Calculated bulk modulus and shear modulus of crystals of space group P4/nmm

All entries in the table come from PET-OMat-S calculations in UPET 0.3.1 and give the bulk modulus and shear modulus of 17 crystals of space group P4/nmm.

| crystal | bulk modulus (GPa) | shear modulus (GPa) |
|---|---|---|
| CaMnZn | 34 | 18.62 |
| SrClF | 47 | 23.07 |
| NaMnAs | 39 | 27.38 |
| ThBiTe | 65 | 27.44 |
| NiRuSi4 | 161 | 33.17 |
| TiNbCu | 135 | 35.23 |
| ZrCuSn2 | 92 | 42.19 |
| LiBeP | 59 | 45.62 |
| SmCoPF | 128 | 76.02 |
| HfCoNiSi2 | 180 | 83.74 |
| Ta4Co2WMo | 203 | 87.26 |
| FeCoPtMo | 190 | 89.66 |
| ZrSiS | 130 | 91.76 |
| HfSiS | 132 | 93.38 |
| Mn2GaCo4Si | 200 | 100.17 |
| CrWN | 309 | 129.87 |
| TaRuN | 285 | 161.26 |

Across the table, a higher shear modulus and a higher bulk modulus generally occur together. The trend does not hold for SmCoPF and NiRuSi4, among others: SmCoPF has the higher shear modulus of the two (76.02 GPa against 33.17 GPa) but a lower bulk modulus (128 GPa against 161 GPa). Values of bulk modulus range from 34 GPa for CaMnZn to 309 GPa for CrWN.